# Minimum optical phonon frequency, lattice parameter b and maximum zone-centre phonon frequency without LO shift of crystals of space group P2_1/m that contain tin, calculated values

This brief covers 9 crystals of space group P2_1/m that contain tin. Their minimum optical phonon frequency, lattice parameter b and maximum zone-centre phonon frequency without LO shift, as listed in the table, were calculated with PBEsol in the unnamed plane-wave code.

| crystal | min. optical phonon at Γ (cm⁻¹) | b (Å) | max. phonon at Γ, no LO shift (cm⁻¹) |
|---|---|---|---|
| GeSn2P4 | -136.8 | 3.994 | 390.32 |
| Si3Sn | 31.8 | 3.902 | 476.02 |
| HfSnS4 | 33.6 | 3.726 | 331.26 |
| Sn3P2N2 | 33.9 | 3.902 | 757.92 |
| TiSnO3 | 47.3 | 3.675 | 769.80 |
| SiSn2C | 53.9 | 3.853 | 706.94 |
| GeSn2N4 | 60.9 | 3.310 | 833.68 |
| CuAg2Sn | 70.4 | 4.569 | 177.80 |
| SiGeSnN4 | 86.5 | 3.123 | 959.65 |

Among the crystals listed, CuAg2Sn has the largest lattice parameter b (4.569 Å) and SiGeSnN4 the smallest (3.123 Å). A larger lattice parameter b is, for the most part, accompanied by a lower maximum zone-centre phonon frequency without LO shift. The tendency does not hold for Sn3P2N2 and HfSnS4. Although Sn3P2N2 has a larger lattice parameter b (3.902 Å, against 3.726 Å for HfSnS4), its maximum zone-centre phonon frequency without LO shift of 757.92 cm⁻¹ is higher than the 331.26 cm⁻¹ of HfSnS4. In the table of phonon frequencies, a negative value denotes an imaginary frequency. Its presence indicates that the structure is not stable in this form.